We calculated the lattice parameter c and minimum direct gap of 6 crystals of space group C222_1 that contain oxygen. The method was r2SCAN, and the program was the unnamed code.

| crystal | c (Å) | minimum direct gap (eV) |
|---|---|---|
| CO2 | 6.775 | 7.878 |
| SiO2 | 8.210 | 6.334 |
| GeO2 | 8.576 | 4.273 |
| TiO2 | 9.625 | 3.803 |
| SnSiO4 | 7.416 | 3.719 |
| SnO2 | 9.730 | 2.833 |

The table shows a trend. When the lattice parameter c is larger, the minimum direct gap is mostly smaller. SnSiO4 and GeO2 are a counterexample. With 8.576 Å against 7.416 Å, GeO2 has the larger lattice parameter c. But its minimum direct gap is larger: 4.273 eV, against 3.719 eV for SnSiO4. SnO2 has the largest lattice parameter c in the table, 9.730 Å. CO2 has the smallest, 6.775 Å.